Crystals of space group Cm that contain carbon: density, Poisson's ratio and Debye temperature

The table below lists the calculated density, Poisson's ratio and Debye temperature of 16 crystals of space group Cm that contain carbon. All values were obtained with PET-OMAD-S in UPET 0.3.1.

\begin{tabular}{lrrr}
\hline
crystal & density (g/cm³) & Poisson's ratio & elastic Debye temperature (K) \\
\hline
Si2C & 2.84 & 0.247 & 772 \\
Si9SnC2 & 3.28 & 0.385 & 358 \\
Si5SnC2 & 3.64 & 0.270 & 535 \\
Si8SnC3 & 3.40 & 0.241 & 634 \\
W5Mo2C7 & 13.79 & 0.222 & 635 \\
Ta3W3C5 & 15.60 & 0.274 & 494 \\
Si9GeC2 & 2.95 & 0.253 & 603 \\
Si8Sn3C & 3.91 & 0.278 & 397 \\
WSiC2 & 8.49 & 0.332 & 469 \\
Si7GeC2 & 3.10 & 0.254 & 620 \\
TiTa2Nb2C5 & 10.10 & 0.268 & 583 \\
Si4Ge4SnC & 4.54 & 0.270 & 388 \\
TaSi3C4 & 6.12 & 0.265 & 654 \\
Si4GeSn2C & 4.37 & 0.273 & 379 \\
Ta3NbCN3 & 10.90 & 0.401 & 311 \\
TiTa4NbC6 & 12.01 & 0.270 & 542 \\
\hline
\end{tabular}

The Poisson's ratio ranges from 0.222 for W5Mo2C7 to 0.401 for Ta3NbCN3. Where the Poisson's ratio is higher, the Debye temperature is generally lower. The tendency does not hold everywhere. For Ta3W3C5, the Poisson's ratio is 0.274, above the 0.270 of Si4Ge4SnC, but the Debye temperature of Ta3W3C5, 494 K, is higher than that of Si4Ge4SnC, 388 K. TiTa2Nb2C5 and Si4GeSn2C have nearly the same Poisson's ratio, 0.268 and 0.273, but clearly different Debye temperatures: 583 K and 379 K.